## Calculated density of states near the Fermi level, substitution energy and change in volume per atom for point defects in crystals that contain tantalum

We calculated density of states near the Fermi level, substitution energy and change in volume per atom for 9 point defects in crystals that contain tantalum. The runs used PBEsol in the unnamed plane-wave code. Results are in the table.

```
crystal    crystal structure                      defect  DOS within 0.4 eV of the Fermi level (states/eV per atom)  substitution energy (eV)  change in volume (%)
HfTaNbC3                I4mm  Sn-doped, cell of 30 atoms                                                        0.3                      5.27                   1.3
TaC                rock salt  As-doped, cell of 54 atoms                                                        0.3                      4.85                   0.1
TaNb3Se8                P2/m  Sb-doped, cell of 24 atoms                                                        0.5                      2.08                   3.7
TaPd3                 I4/mmm  Ag-doped, cell of 36 atoms                                                        0.4                      1.12                   0.3
TaNb2SiC4               P3m1   B-doped, cell of 32 atoms                                                        0.4                      0.70                   0.7
Ta2NbWMo2               Cmm2  Hf-doped, cell of 24 atoms                                                        0.7                      0.49                   0.6
TaWMo                   I4mm  Ti-doped, cell of 27 atoms                                                        0.5                     −0.03                  −0.5
Ta2NbC3                P-3m1  Ti-doped, cell of 24 atoms                                                        0.3                     −0.84                  −0.8
Ta2AgSb3               P-4m2  Pt-doped, cell of 24 atoms                                                        0.5                     −1.13                  −0.4
```

The substitution energy of Sn-doped HfTaNbC3 is the highest in the set (5.27 eV). The substitution energy of Pt-doped Ta2AgSb3 is the lowest (−1.13 eV). Crystals with a larger change in volume per atom mostly have a higher substitution energy as well. B-doped TaNb2SiC4 and As-doped TaC go against this. B-doped TaNb2SiC4 has the larger change in volume per atom (0.7 % against 0.1 %), yet its substitution energy is lower: 0.70 eV against 4.85 eV. Grouped by whether they contain carbon: mean substitution energy is 2.49 eV for the 4 that do and 0.51 eV for those that do not. Each defect is neutral. Its energy counts atoms as exchanged with the pure elements.